Results for films that contain arsenic: band gap, electron affinity and ionisation energy

Below are the band gap, electron affinity and ionisation energy of 15 films that contain arsenic, all calculated with PBE+D3(BJ) using CP2K. Before these calculations, I relaxed the crystal structures with PBE.

| crystal | crystal structure | film | band gap (eV) | electron affinity (eV) | ionisation energy (eV) |
|---|---|---|---|---|---|
| Al3As2P(11-20) | P3m1 | 8.0 Å | 1.268 | 4.32 | 5.59 |
| Al2GaAsN2(100) | P2_1 | 5.2 Å | 1.577 | 3.92 | 5.50 |
| Al4GaAs5(11-20) | R3m | 8.1 Å | 1.163 | 4.17 | 5.34 |
| AlInAsP(11-20) | R3m | 8.2 Å | 1.368 | 3.95 | 5.32 |
| Ga3AlAs4(010) | Cm | 8.1 Å | 1.436 | 3.85 | 5.29 |
| Al2Ga3As3P2(11-20) | R3m | 8.0 Å | 1.147 | 4.09 | 5.24 |
| GaInAsN(11-20) | P3m1 | 5.7 Å | 0.420 | 4.73 | 5.15 |
| In2AsP(11-20) | R3m | 8.6 Å | 0.996 | 4.08 | 5.07 |
| GaIn2AsP2(010) | Imm2 | 6.2 Å | 0.381 | 4.62 | 5.01 |
| GaAs(110) | zinc blende | 6.1 Å | 0.348 | 4.63 | 4.98 |
| GaIn2SbAs2(11-20) | P3m1 | 6.6 Å | 0.395 | 4.39 | 4.79 |
| Ga2SbAs(11-20) | R3m | 8.5 Å | 0.767 | 3.94 | 4.71 |
| TlAs(110) | – | 9 Å, As at the surface | 0.276 | 4.39 | 4.66 |
| Ga5Sb3As2(110) | – | 11 Å, As at the surface | 0.355 | 4.27 | 4.63 |
| Ba3Zn2As4(010) | C2/m | 4.5 Å | 0.384 | 2.28 | 2.67 |

Where the ionisation energy is higher, the band gap is mostly larger too. GaIn2AsP2(010) does not follow this: its ionisation energy is higher than that of Ga2SbAs(11-20) (5.01 eV against 4.71 eV), yet its band gap is smaller (0.381 eV against 0.767 eV).